### Results: electron affinity, surface energy, ionisation energy and band gap for films that contain selenium

I ran PBEsol calculations in VASP for 11 films that contain selenium and collected their electron affinity, surface energy, ionisation energy and band gap in the table below.

\begin{tabular}{lrrrrrr}
\hline
crystal & crystal structure & film & electron affinity (eV) & surface energy (J/m²) & ionisation energy (eV) & band gap (eV) \\
\hline
Pb3Te2Se(110) & I4/mmm & 6.3 Å & 3.458 & 0.2 & 4.401 & 0.9 \\
HgPb3Te3Se(010) & Amm2 & 18.2 Å & 4.160 & 0.4 & 4.612 & 0.5 \\
GeSe(11-20) & R3m & 9.8 Å & 4.247 & 0.4 & 4.733 & 0.5 \\
Pb5TeSeS3(11-20) & R3m & 4.3 Å & 3.242 & 0.3 & 4.782 & 1.5 \\
MnHgTeSe(11-20) & P3m1 & 6.6 Å & 4.631 & 0.3 & 4.817 & 0.2 \\
Zn2Hg3Te4Se(11-20) & R3m & 4.4 Å & 3.586 & 0.1 & 5.246 & 1.7 \\
Cd5Te4Se(010) & R3m & 9.1 Å & 3.967 & 0.3 & 5.347 & 1.4 \\
MgCd4Se5(100) & I-4m2 & 6.4 Å & 4.072 & 0.4 & 5.637 & 1.6 \\
Sc2SeSO(11-20) & P6\_3mc & 3.6 Å & 4.000 & 0.7 & 5.936 & 1.9 \\
Zn5Se2S3(11-20) & R3m & 5.8 Å & 3.543 & 0.5 & 5.992 & 2.4 \\
Zn3BeSeS3(11-20) & R3m & 7.5 Å & 3.395 & 0.4 & 6.011 & 2.6 \\
\hline
\end{tabular}

Sorting by ionisation energy roughly sorts by band gap too, since higher ionisation energies tend to come with larger band gaps. MnHgTeSe(11-20) and Pb3Te2Se(110) go against this. MnHgTeSe(11-20) has the higher ionisation energy of the two, 4.817 eV compared with 4.401 eV, but its band gap, 0.2 eV, is smaller than the 0.9 eV of Pb3Te2Se(110). Of all entries, Zn3BeSeS3(11-20) comes out with the largest band gap (2.6 eV). The smallest band gap is that of MnHgTeSe(11-20), at 0.2 eV. Taking only the 3 crystals that contain zinc, I get a mean band gap of 2.2 eV, against 1.1 eV for all other entries. For GeSe(11-20) I get an ionisation energy of 4.733 eV and for Pb5TeSeS3(11-20) one of 4.782 eV, so nearly the same. Their band gaps, 0.5 eV and 1.5 eV, are clearly apart.